Unnamed-code calculations with r2SCAN provided the volume per atom and band gap of the 11 crystals that contain selenium in the table. Unlike the other columns, the mean atomic mass is obtained directly from the formula and not from the calculations.

| crystal | structure | volume per atom (Å³) | mean atomic mass (u) | band gap (eV) |
|---|---|---|---|---|
| SeO2 | P2_12_12_1 | 15.2 | 36.99 | 3.79 |
| Zn6Se5S | C2/m | 18.4 | 68.27 | 0.00 |
| Zn2SeS | P2 | 19.1 | 60.45 | 1.67 |
| Zn4TeSe3 | Pm-3m | 20.0 | 78.25 | 0.00 |
| AlGaSe3 | R-3 | 21.1 | 66.72 | 0.55 |
| InCuSe2 | P-4m2 | 24.6 | 84.08 | 0.00 |
| KInSe2 | R-3m | 27.4 | 77.97 | 1.66 |
| Ga2CuAgTe3Se | Cm | 27.5 | 96.58 | 0.00 |
| BiAsSe | Pnma | 27.5 | 120.96 | 0.00 |
| MgHg4Se5 | I-4m2 | 28.9 | 122.15 | 0.00 |
| BaSe2 | C2/c | 33.7 | 98.42 | 1.05 |

The volume per atom ranges from 15.2 Å³ for SeO2 to 33.7 Å³ for BaSe2. The table shows a tendency for the volume per atom to rise with the mean atomic mass. Zn6Se5S and Zn2SeS are one exception. Zn6Se5S has the higher mean atomic mass of the two, 68.27 u compared with 60.45 u, while its volume per atom, 18.4 Å³, is smaller than that of Zn2SeS, 19.1 Å³. For the 3 crystals that contain zinc, the volume per atom averages 19.2 Å³. The remaining crystals average 25.7 Å³.